## Crystals of space group I-42d that contain tellurium: lattice parameter c, elastic constant C11 and volume per atom

The table that follows gathers 10 crystals of space group I-42d that contain tellurium together with their lattice parameter c, elastic constant C11 and volume per atom. The values are not measured but calculated, with PET-OMAD-S as implemented in UPET.

| crystal | c (Å) | C11 (GPa) | volume per atom (Å³) |
|---|---|---|---|
| CuBTe2 | 10.6142 | 119 | 21.303 |
| LiAlTe2 | 11.8123 | 38 | 29.432 |
| LiGaTe2 | 11.8664 | 37 | 29.301 |
| AlCuTe2 | 11.9570 | 73 | 26.977 |
| GaCuTe2 | 11.9776 | 71 | 26.924 |
| AlAgTe2 | 12.1012 | 63 | 30.014 |
| GaAgTe2 | 12.1535 | 62 | 30.003 |
| InCuTe2 | 12.4168 | 63 | 29.747 |
| Cd2TeSe | 12.5456 | 55 | 31.050 |
| TlCuTe2 | 12.5799 | 56 | 30.772 |

The largest lattice parameter c in the table belongs to TlCuTe2 and the smallest to CuBTe2. On the whole, crystals with a larger lattice parameter c also have a larger volume per atom, although the rule is not without exceptions. I note an exception in GaCuTe2 and LiAlTe2. Although GaCuTe2 has a larger lattice parameter c (11.9776 Å) than LiAlTe2 (11.8123 Å), its volume per atom of 26.924 Å³ is smaller than the 29.432 Å³ found for LiAlTe2. In the series AlCuTe2 11.9570 Å, GaCuTe2 11.9776 Å, InCuTe2 12.4168 Å, TlCuTe2 12.5799 Å, where only one element changes, passing down a group of the periodic table, the lattice parameter c rises at each step.